# Table of maximum shift of a host atom, defect formation energy and maximum gap near the Fermi level for point defects in crystals that contain scandium

The values in this table are calculated maximum shift of a host atom, defect formation energy and maximum gap near the Fermi level for 13 point defects in crystals that contain scandium, obtained with PBE as implemented in the unnamed code.

```
crystal       crystal structure                                              defect  max. shift of a host atom (Å)  defect formation energy (eV)  max. gap near the Fermi level (eV)
LuScSi2O7                    C2                        Si vacancy, cell of 32 atoms                          0.746                          15.0                               3.993
ScAl3Ga2N6                 C2/m                 Sc-on-Ga antisite, cell of 36 atoms                          0.054                          -3.6                               2.430
LuScTa2O8                    C2           O vacancy (site 2 of 4), cell of 23 atoms                          0.101                           5.6                               2.322
Sc2O3                      C2/m           O vacancy (site 4 of 5), cell of 29 atoms                          0.056                           6.0                               2.244
Sc4In3N7                   C2/m   In-on-Sc antisite (site 1 of 2), cell of 28 atoms                          0.083                           4.4                               1.712
ScInCdO4                    R3m                        Cd vacancy, cell of 27 atoms                          0.162                           5.1                               1.423
ScIn2N3                  Cmc2_1           N vacancy (site 1 of 3), cell of 23 atoms                          0.135                           2.2                               1.111
Sc2GaInN4                  P3m1                   Sc interstitial, cell of 33 atoms                          1.789                           2.5                               0.703
Sc3BiTe3Se2S                  –  Te vacancy (next to 3 Sc), sheet, cell of 19 atoms                          0.286                           2.6                               0.578
Sc7InN8                    C2/m           N vacancy (site 3 of 3), cell of 31 atoms                          0.255                           2.5                               0.451
YSc2InN4                    R3m  N vacancy (next to 3 In and 3 Y), cell of 31 atoms                          0.057                           1.9                               0.410
YScGaN3                    P3m1  N vacancy (next to 3 Sc and 3 Y), cell of 23 atoms                          0.074                           3.9                               0.390
Y2ScInN4                 I4/mmm                    Y interstitial, cell of 33 atoms                          0.862                           7.1                               0.388
```

- The Si vacancy in LuScSi2O7 has the largest maximum gap near the Fermi level, 3.993 eV, while the Y interstitial in Y2ScInN4 has the smallest, 0.388 eV.
- Sorting the crystals by maximum shift of a host atom reveals no clear pattern in the maximum gap near the Fermi level.
- Averaged over the 4 crystals that contain oxygen, the maximum gap near the Fermi level is 2.495 eV. For the rest it is 0.908 eV.